**Computed lattice parameter c, density, volume per atom and minimum direct gap, crystals of space group P2/c that contain oxygen**

The table gives lattice parameter c, density, volume per atom and minimum direct gap for 18 crystals of space group P2/c that contain oxygen, calculated with PBEsol in VASP.

| crystal | c (Å) | density (g/cm³) | volume per atom (Å³) | minimum direct gap (eV) |
|---|---|---|---|---|
| Na3BiO4 | 5.676 | 5.40 | 13.141 | 1.1 |
| GeSnO4 | 5.009 | 6.70 | 10.541 | 1.5 |
| AlAgMo2O8 | 4.848 | 5.62 | 11.196 | 1.8 |
| AlAgW2O8 | 4.892 | 7.66 | 11.387 | 2.1 |
| TaBi2SbO8 | 6.263 | 7.46 | 15.733 | 2.6 |
| TaVBi2O8 | 6.181 | 7.21 | 14.934 | 2.6 |
| HfTiO4 | 5.727 | 6.40 | 12.559 | 2.9 |
| TaNbBi2O8 | 6.253 | 7.27 | 15.598 | 3.3 |
| MgWO4 | 4.933 | 6.88 | 10.952 | 3.4 |
| NbAlO4 | 4.866 | 5.08 | 10.013 | 3.4 |
| TaBi2AsO8 | 6.193 | 7.41 | 14.964 | 3.5 |
| ZrGeO4 | 5.652 | 5.12 | 12.327 | 3.5 |
| LaNbO4 | 5.454 | 6.07 | 13.485 | 3.6 |
| HfGeO4 | 5.621 | 7.21 | 12.104 | 3.6 |
| ZrSiO4 | 5.331 | 4.53 | 11.210 | 3.8 |
| TaAlO4 | 4.888 | 7.48 | 10.065 | 3.9 |
| LaTaO4 | 5.458 | 7.84 | 13.558 | 4.1 |
| ZrHfO4 | 5.983 | 6.60 | 13.990 | 4.2 |

ZrHfO4 has the largest minimum direct gap in the table, at 4.2 eV, and Na3BiO4 the smallest, at 1.1 eV. The density and the minimum direct gap show no obvious connection here.